Crystals that contain hafnium: elastic constant C44 and density of states near the Fermi level

The table below lists the elastic constant C44 and density of states near the Fermi level of 8 crystals that contain hafnium, all calculated with PBEsol in the unnamed code.

| crystal | structure | C44 (GPa) | DOS within 0.2 eV of the Fermi level (states/eV per atom) |
|---|---|---|---|
| HfAgSn | P-62m | 61.1 | 0.765 |
| HfVN2 | R3m | 64.3 | 0.652 |
| Hf2PC | P-3m1 | 65.5 | 0.522 |
| ZrHfNb2N4 | I-4m2 | 85.2 | 0.416 |
| HfNbWC3 | P3m1 | 250.0 | 0.345 |
| HfTa3C4 | I4/mmm | 183.8 | 0.283 |
| HfNbB4 | P6/mmm | 262.4 | 0.225 |
| Hf3C2N | I4/mmm | 185.9 | 0.199 |

- There is a tendency, rather than a strict rule, for a higher elastic constant C44 to accompany a lower density of states near the Fermi level.
- One case running against this is HfNbWC3, whose elastic constant C44 (250.0 GPa) exceeds that of HfTa3C4 (183.8 GPa) while its density of states near the Fermi level (0.345 states/eV per atom) is higher than that of HfTa3C4 (0.283 states/eV per atom).
- Averaged over the 3 crystals that contain niobium, the elastic constant C44 is 199.2 GPa. For the remaining crystals it is 112.1 GPa.